Here are 14 crystals that contain indium. The columns show volume per atom and effective electron mass. These are calculated values. The method is PBE, and the program is the unnamed code. One column is not computed: the mean atomic mass. It is taken from the formula. Calculations like these leave one question open. Can each crystal actually be made? They do not say, and some crystals here are only predicted.

| crystal | volume per atom (Å³) | mean atomic mass (u) | electron mass (mₑ) |
|---|---|---|---|
| AlGa4In3P8 (Pm) | 22.8 | 56.13 | 0.1 |
| TaInGe2O6 (P4/mmm) | 13.5 | 53.70 | 0.3 |
| YGaIn2O6 (R3) | 12.7 | 48.43 | 0.3 |
| YScInN3 (Amm2) | 15.3 | 48.45 | 0.3 |
| Al2In3N5 (R3m) | 13.8 | 46.85 | 0.1 |
| Al2GaIn3As3P3 (P31m) | 24.9 | 65.49 | 0.1 |
| YSc5In2N8 (R3m) | 12.3 | 40.96 | 0.5 |
| AlGa3In2N6 (P3m1) | 13.0 | 45.82 | 0.1 |
| Mg2Al3InS8 (R-3m) | 20.1 | 35.78 | 0.3 |
| YGaInN3 (Cc) | 15.1 | 52.58 | 0.3 |
| AlGa3In2P6 (P3m1) | 22.7 | 54.30 | 0.1 |
| Al2GaInN4 (P-4m2) | 12.1 | 36.82 | 0.2 |
| Y2Ga9InN12 (P1) | 13.1 | 45.34 | 0.1 |
| Sc3InO6 (R3) | 12.2 | 34.57 | 0.6 |

Al2GaIn3As3P3 has the largest volume per atom in the table, at 24.9 Å³. Al2GaInN4 has the smallest, at 12.1 Å³. Compare the volume per atom with the mean atomic mass. Crystals with a larger volume per atom mostly have a higher mean atomic mass too. This is a tendency, not a rule. Not every pair fits. Mg2Al3InS8 has the larger volume per atom, 20.1 Å³ compared with 12.7 Å³ for YGaIn2O6. Its mean atomic mass, 35.78 u, is lower than the 48.43 u of YGaIn2O6.